## Table of maximum atomic spin moment and gap between filled and empty levels, point defects in crystals that contain oxygen

The following table contains the maximum atomic spin moment and gap between filled and empty levels of 7 point defects in crystals that contain oxygen. All values are calculated, using DSH in VASP. The structures used here are those obtained from a relaxation with r2SCAN.

| crystal | crystal structure | defect | max. spin moment of an atom (μB) | gap between filled and empty levels (eV) |
|---|---|---|---|---|
| BiFeO3 | R3c | Te-doped, cell of 30 atoms | 4.333 | 1.455 |
| SiO2 | P4_12_12 | 6.25% Fe | 4.136 | 3.385 |
| LiNbO3 | R-3 | Hg-doped, cell of 40 atoms | 0.409 | 1.544 |
| ZrSiO4 | I4_1/a | B-doped, cell of 60 atoms | 0.244 | 1.492 |
| LaVO4 | I4_1/amd | Ti-doped, cell of 36 atoms | 0.241 | 0.000 |
| LiO | P6_3/mmc | Mg-doped, cell of 32 atoms | 0.139 | 1.409 |
| K2TaNbO6 | Cm | K vacancy (site 1 of 2), cell of 29 atoms | 0.102 | 0.000 |

With values of 0.244 μB and 0.241 μB, B-doped ZrSiO4 and Ti-doped LaVO4 hardly differ in maximum atomic spin moment. Their gap between filled and empty levels, however, is 1.492 eV and 0.000 eV respectively. Crystals with a larger maximum atomic spin moment tend to have a larger gap between filled and empty levels as well. Te-doped BiFeO3 and Hg-doped LiNbO3 run against this tendency. Te-doped BiFeO3 has the larger maximum atomic spin moment of the two (4.333 μB against 0.409 μB), yet its gap between filled and empty levels is smaller (1.455 eV against 1.544 eV).